Films with (100) faces and their density of states near the Fermi level and work function

We calculated the density of states near the Fermi level and work function of 8 films with (100) faces with LDA, using SIESTA 5.4.2, and the results are collected in the table. The geometry of each crystal comes from an earlier relaxation with PBE.

```json
[
  {"crystal": "NbWMo(100)", "crystal structure": "Fmm2", "film": "4.8 Å", "DOS within 0.2 eV of the Fermi level (states/eV per atom)": 1.45, "work function (eV)": 3.6},
  {"crystal": "IrO2(100)", "crystal structure": "rutile", "film": "6.8 Å", "DOS within 0.2 eV of the Fermi level (states/eV per atom)": 0.82, "work function (eV)": 6.4},
  {"crystal": "Hf3WO8(100)", "crystal structure": "Cmmm", "film": "10.2 Å", "DOS within 0.2 eV of the Fermi level (states/eV per atom)": 0.66, "work function (eV)": 4.8},
  {"crystal": "Ga3Co(100)", "crystal structure": "P4_2/mnm", "film": "9.4 Å", "DOS within 0.2 eV of the Fermi level (states/eV per atom)": 0.56, "work function (eV)": 4.4},
  {"crystal": "Mo3B2(100)", "crystal structure": "P4/mbm", "film": "6.0 Å", "DOS within 0.2 eV of the Fermi level (states/eV per atom)": 0.52, "work function (eV)": 4.5},
  {"crystal": "GaSn(100)", "crystal structure": "I-4m2", "film": "11.1 Å", "DOS within 0.2 eV of the Fermi level (states/eV per atom)": 0.51, "work function (eV)": 4.2},
  {"crystal": "VO2(100)", "crystal structure": "P4_2/mnm", "film": "6.9 Å", "DOS within 0.2 eV of the Fermi level (states/eV per atom)": 0.50, "work function (eV)": 5.9},
  {"crystal": "Cu3Sn(100)", "crystal structure": "Pmmn", "film": "6.5 Å", "DOS within 0.2 eV of the Fermi level (states/eV per atom)": 0.43, "work function (eV)": 4.8}
]
```

Of all the crystals listed, NbWMo(100) has the highest density of states near the Fermi level (1.45 states/eV per atom) and Cu3Sn(100) the lowest (0.43 states/eV per atom). Between the work function and the density of states near the Fermi level there is no clear relation in this table.